## Results for films with (11-20) faces: band gap and ionisation energy

For 11 films with (11-20) faces, the table shows band gap and ionisation energy. These are results of HSE06@PBE calculations run in GPAW. Before these calculations, each structure was relaxed using PBE.

```
crystal,crystal structure,film,band gap (eV),ionisation energy (eV)
AlH3(11-20),R-3c,4.5 Å,4.13,7.1
AlGa2As2P(11-20),P3m1,10.0 Å,1.53,5.6
SnPbTeSe(11-20),R3m,4.5 Å,1.58,5.0
LiTaO3(11-20),R3c,10.4 Å,5.28,7.9
BN(11-20),wurtzite,6.4 Å,5.06,7.4
Ag2BrCl(11-20),R-3m,4.1 Å,4.11,7.6
Cs2O(11-20),R-3m,6.4 Å,1.85,3.3
Cs3HBr2(11-20),P-6m2,7.3 Å,3.10,4.2
MgHgS2(11-20),R3m,8.3 Å,2.58,6.8
Al2TeC(11-20),R3m,9.2 Å,1.22,4.9
CsRbI2(11-20),R-3m,5.4 Å,4.60,6.1
```

The ionisation energy ranges from 3.3 eV for Cs2O(11-20) to 7.9 eV for LiTaO3(11-20). The tendency is for the band gap to be larger in crystals whose ionisation energy is higher. Not every pair follows the tendency. AlGa2As2P(11-20) has a higher ionisation energy than Cs3HBr2(11-20) (5.6 eV and 4.2 eV), but its band gap is smaller (1.53 eV and 3.10 eV). Ag2BrCl(11-20) and CsRbI2(11-20) give one more counter-example. With the higher ionisation energy of the two, 7.6 eV against 6.1 eV, Ag2BrCl(11-20) still has the smaller band gap: 4.11 eV against 4.60 eV. The 3 crystals that contain caesium have a mean ionisation energy of 4.5 eV. The others average 6.5 eV.